Table of surface energy, band gap and ionisation energy for films that contain cadmium

The table below lists the surface energy, band gap and ionisation energy of 11 films that contain cadmium. I calculated all values with r2SCAN in GPAW.

| crystal | crystal structure | film | surface energy (J/m²) | band gap (eV) | ionisation energy (eV) |
|---|---|---|---|---|---|
| CdZnS2(11-20) | P3m1 | 7.9 Å | 0.387 | 2.58 | 6.4 |
| CdSe(11-20) | wurtzite | 8.6 Å | 0.324 | 1.96 | 6.1 |
| Cd3TeSe2(110) | Cmc2_1 | 4.3 Å | 0.258 | 2.55 | 6.0 |
| Cd2HgS3(11-20) | P3m1 | 4.1 Å | 0.329 | 2.07 | 6.0 |
| MgCdTe2(11-20) | P3m1 | 6.9 Å | 0.318 | 2.63 | 5.9 |
| CdO(110) | zinc blende | 7.2 Å | 0.895 | 0.84 | 5.8 |
| MgCdS2(11-20) | R-3m | 3.8 Å | 0.626 | 1.95 | 5.8 |
| CdTe(10-10) | wurtzite | 15.8 Å | 0.243 | 1.55 | 5.5 |
| Cd2PCl(11-20) | R3m | 8.6 Å | 0.240 | 1.29 | 5.5 |
| CdSnP2(110) | I-42d | 8.3 Å | 0.696 | 1.15 | 5.5 |
| CdSb(010) | Pbca | 12.4 Å | 0.391 | 0.74 | 4.6 |

The ionisation energy ranges from 4.6 eV for CdSb(010) to 6.4 eV for CdZnS2(11-20). Crystals with a higher ionisation energy mostly have a larger band gap as well. CdSe(11-20) and MgCdTe2(11-20) go against this: with 6.1 eV against 5.9 eV, CdSe(11-20) has the higher ionisation energy, while its band gap (1.96 eV) is smaller than that of MgCdTe2(11-20) (2.63 eV). Averaged over the 3 crystals that contain sulfur, the ionisation energy is 6.1 eV, compared with 5.6 eV for the remaining crystals.